Poisson's ratio, longitudinal speed of sound and mean nearest-neighbour distance of crystals of three elements

Calculations with PET-OMat-S in UPET 0.3.1 give the Poisson's ratio, longitudinal speed of sound and mean nearest-neighbour distance of the 12 crystals of three elements shown in the table.

```
crystal,Poisson's ratio,longitudinal speed of sound (km/s),mean nearest-neighbour distance (Å)
SrCuH3 (cubic perovskite),0.243,5.00,2.0371
Co2AsP (P-6m2),0.338,6.09,2.3406
CaGa2Te4 (Cccm),0.267,2.83,2.7669
AlCu4Ag3 (Pmm2),0.395,4.12,2.6612
Ga2NiSe4 (I-42m),0.297,3.18,2.3913
Ga3As2P (Imm2),0.235,5.00,2.4224
In3AsP2 (I-4m2),0.272,4.37,2.6032
AlNi2As (Pmn2_1),0.356,5.22,2.3664
Fe2CoCu (Pmmm),0.340,5.03,2.4784
Ni2CuPt (P-6m2),0.333,4.83,2.5480
LaAgSb2 (P4/nmm),0.266,3.66,3.0568
Y2ScN3 (Immm),0.198,7.83,2.3550
```

The mean nearest-neighbour distance and the longitudinal speed of sound tend to run in opposite directions: where the mean nearest-neighbour distance is larger, the longitudinal speed of sound is usually lower. The trend does not hold for every pair. In3AsP2 has the larger mean nearest-neighbour distance (2.6032 Å against 2.3913 Å), yet its longitudinal speed of sound is higher than that of Ga2NiSe4 (4.37 km/s against 3.18 km/s). Another counterexample follows from the values for AlNi2As and SrCuH3. The mean nearest-neighbour distance is 2.3664 Å for AlNi2As and 2.0371 Å for SrCuH3, and the longitudinal speed of sound is 5.22 km/s for AlNi2As and 5.00 km/s for SrCuH3, so AlNi2As has the larger mean nearest-neighbour distance but its longitudinal speed of sound is higher. The mean nearest-neighbour distance ranges from 2.0371 Å for SrCuH3 to 3.0568 Å for LaAgSb2. Ga2NiSe4 and Y2ScN3 have nearly the same mean nearest-neighbour distance, 2.3913 Å and 2.3550 Å, but clearly different longitudinal speeds of sound: 3.18 km/s and 7.83 km/s.